Crystals of space group R3m and their volume per atom and density

For 15 crystals of space group R3m, we calculated the volume per atom and density with SevenNet-l3i5, running SevenNet. Here is what came out. The mean atomic mass is given by the formula of each crystal and is not an output of the calculations.

| crystal | mean atomic mass (u) | volume per atom (Å³) | density (g/cm³) |
|---|---|---|---|
| CdHg3Se4 | 129 | 30.674 | 7.0 |
| GaPd5Pb | 116 | 16.570 | 11.6 |
| Cu2AgPt | 108 | 14.535 | 12.3 |
| GaTlAsP | 95 | 25.980 | 6.1 |
| Ag4Sb4Se7S | 94 | 23.907 | 6.5 |
| Mg2Sn2As3 | 73 | 23.916 | 5.1 |
| GaInAsP | 73 | 25.128 | 4.8 |
| Al3BSb4 | 72 | 27.254 | 4.4 |
| GaInAsN | 68 | 19.553 | 5.8 |
| Ga2AsP | 61 | 22.133 | 4.6 |
| KS3Br | 43 | 33.422 | 2.1 |
| Ti7NbC4 | 40 | 13.498 | 4.9 |
| MgAlGa3CdO8 | 36 | 11.138 | 5.3 |
| ZrSi4C5 | 26 | 11.671 | 3.8 |
| SrCa3Al6O13 | 25 | 15.552 | 2.7 |

On the whole, the density follows the mean atomic mass upward, although some crystals may not fit the trend. The trend does not hold for Al3BSb4 compared with MgAlGa3CdO8. With 72 u against 36 u, Al3BSb4 has the higher mean atomic mass, but its density of 4.4 g/cm³ is lower than that of MgAlGa3CdO8, which is 5.3 g/cm³. Al3BSb4 ends up less dense than MgAlGa3CdO8 despite its heavier atoms, because its volume per atom is 27.254 Å³ while that of MgAlGa3CdO8 is 11.138 Å³. The extra room per atom is enough to account for it. The density is highest for Cu2AgPt and lowest for KS3Br, with values of 12.3 g/cm³ and 2.1 g/cm³.